# Screening nitrogen-doped crystals by gap between filled and empty levels, distance to the site's neighbours and substitution energy

This screening covered 6 nitrogen-doped crystals. Their gap between filled and empty levels, distance to the site's neighbours and substitution energy were computed with LDA in Quantum ESPRESSO and are collected in the table.

```
crystal	crystal structure	defect	gap between filled and empty levels (eV)	mean distance to neighbours (Å)	substitution energy (eV)
Zr3HfO8	Pmm2	N-doped, cell of 24 atoms	0.1	2.42	5.784
NbAlO4	Cmmm	N-doped, cell of 24 atoms	0.0	1.96	5.005
HfSn3O8	C2/m	N-doped, cell of 24 atoms	0.6	2.09	4.786
SrO	rock salt	N-doped, cell of 32 atoms	0.0	2.56	5.742
Cu2O	Pn-3m	N-doped, cell of 24 atoms	0.0	1.77	2.388
SiC	R3m	N-doped, cell of 40 atoms	0.0	1.90	-0.850
```

The highest substitution energy in the table, 5.784 eV, is found for N-doped Zr3HfO8. At the other end, N-doped SiC has the lowest substitution energy, -0.850 eV. On the whole, the higher the substitution energy, the larger the distance to the site's neighbours. N-doped Zr3HfO8 goes against the trend when set beside N-doped SrO. Its substitution energy is higher, 5.784 eV against 5.742 eV, while its distance to the site's neighbours is smaller, 2.42 Å against 2.56 Å. Here the defects carry no charge, and the energies refer to atoms taken from or given to the pure elements.